Computed basal-plane lattice thermal conductivity at 300 K and lattice parameter c of crystals of the CdI2 type

For 6 crystals of the CdI2 type, the table gives the basal-plane lattice thermal conductivity at 300 K and lattice parameter c. These values come from calculations with PET-MAD-S 1.6+D3(BJ), carried out in UPET 0.3.1.

\begin{tabular}{lrr}
\hline
crystal & basal-plane lattice thermal conductivity at 300 K (W/(m K)) & c (Å) \\
\hline
SnSe2 & 8 & 6.17 \\
HfSe2 & 8 & 6.21 \\
SnS2 & 14 & 5.91 \\
HfS2 & 16 & 5.86 \\
PdO2 & 201 & 4.12 \\
NiO2 & 345 & 4.48 \\
\hline
\end{tabular}

If we compare the basal-plane lattice thermal conductivity at 300 K with the lattice parameter c, the one generally rises as the other falls, though not in every case. One exception is NiO2 compared with PdO2. Although the basal-plane lattice thermal conductivity at 300 K of NiO2 is higher, at 345 W/(m K) against 201 W/(m K), its lattice parameter c of 4.48 Å is larger than the 4.12 Å of PdO2.